## Crystals that contain phosphorus, with calculated band gaps

For 9 crystals that contain phosphorus, the band gaps were calculated with PBE0@PBE, using GPAW. The results are given in the following table. The structures used were those relaxed previously with PBEsol, a separate method. The mean atomic mass requires no calculation of the kind described here. It is fixed by the formula.

```
crystal    structure  band gap (eV)  mean atomic mass (u)
BaSrP4O12       P2/m            7.8                    30
P2Te2O9           Cc            5.9                    35
GaAlP2          P3m1            2.9                    40
AuSbP2O7          C2            4.3                    45
Al2InAsP2       P3m1            2.7                    51
CsTlP2S6        Imm2            3.5                    59
GaInP2            Cm            2.4                    62
Ga3As2P       P6_3mc            2.2                    65
Hg2P3Cl         C2/c            2.3                    88
```

- In general, the mean atomic mass is lower where the band gap is larger.
- Against the tendency, AuSbP2O7 shows a larger band gap than GaAlP2 (4.3 eV against 2.9 eV) together with a higher mean atomic mass (45 u against 40 u).
- Averaged over the 3 crystals that contain oxygen, the band gap is 6.0 eV, against 2.7 eV for the remaining crystals.
- The largest band gap in the table is that of BaSrP4O12, at 7.8 eV, and the smallest is that of Ga3As2P, at 2.2 eV.